Calculated band gap and electron affinity of films with (11-20) faces that contain selenium

For 14 films with (11-20) faces that contain selenium I computed band gap and electron affinity at the PBE level in the unnamed plane-wave code. The table gives the values.

```
crystal             crystal structure                    film  band gap (eV)  electron affinity (eV)
NaLaSeO(11-20)                    R3m                   4.0 Å           2.59                    2.24
Mg2Zn8Se5S5(11-20)                  –  8 Å, Se at the surface           2.44                    3.55
MgZn3Se2S2(11-20)                P3m1                   6.0 Å           2.41                    3.55
Zn6Cd2SeS7(11-20)                   –  8 Å, Se at the surface           2.23                    3.88
Cd5SeS4(11-20)                    R3m                   4.2 Å           2.05                    3.91
MgZnSe2(11-20)                    R3m                  16.6 Å           1.93                    3.98
BeCdTeSe(11-20)                  P3m1                   8.3 Å           1.83                    3.80
Pb4TeSeS2(11-20)                  R3m                   4.4 Å           1.59                    3.24
Cd2TeSe(11-20)                    R3m                   6.8 Å           1.41                    4.05
MgHgTeSe(11-20)                   R3m                   6.7 Å           1.38                    3.98
ZnCdTeSe(11-20)                   R3m                  19.7 Å           1.02                    4.38
CdSe(11-20)                 NiAs type                   8.1 Å           0.97                    4.93
CdHgTeSe(11-20)                  P3m1                  11.4 Å           0.84                    4.39
SnPb4Te2Se3(11-20)                R3m                   6.7 Å           0.60                    3.97
```

I find the largest electron affinity for CdSe(11-20) (4.93 eV) and the smallest for NaLaSeO(11-20) (2.24 eV). On the whole, a larger band gap goes with a smaller electron affinity in this table. This does not hold for Zn6Cd2SeS7(11-20) and Pb4TeSeS2(11-20). Although Zn6Cd2SeS7(11-20) has the larger band gap (2.23 eV against 1.59 eV), its electron affinity of 3.88 eV is larger than that of Pb4TeSeS2(11-20), 3.24 eV. The 7 crystals that contain cadmium have a mean electron affinity of 4.19 eV. The others have a mean of 3.50 eV.